# Computed band gap and density for a set of crystals that contain aluminium

The following data cover 11 crystals that contain aluminium. For each crystal they give the band gap and density, calculated with rVV10 in Quantum ESPRESSO.

```
crystal,structure,band gap (eV),density (g/cm³)
Al2B2P3N,P-6m2,0.92,1.99
AlB2N3,Fmm2,2.96,2.40
Al5BN6,P-62m,2.10,2.52
Al4TeSeS2,P3m1,0.70,3.09
Al6As3P2N,P31m,0.63,3.17
AlGa2N3,Fmm2,0.94,4.14
YAl2InN4,P-42m,1.15,4.71
V2AlC,P6_3/mmc,0.00,4.84
AlRh,CsCl type,0.00,7.81
Ta3Al,Pm-3n,0.00,13.31
AlW3,Pm-3n,0.00,15.18
```

At 15.18 g/cm³, the density of AlW3 is the highest in the set. At 1.99 g/cm³, that of Al2B2P3N is the lowest. In most cases, a higher density goes with a smaller band gap. YAl2InN4 runs against this tendency when compared with Al4TeSeS2. Its density is higher, with 4.71 g/cm³ as opposed to 3.09 g/cm³. Its band gap, however, is larger, with 1.15 eV as opposed to 0.70 eV. Crystals that contain nitrogen number 6 in this table. Their mean density is 3.15 g/cm³, compared with 8.85 g/cm³ for the others.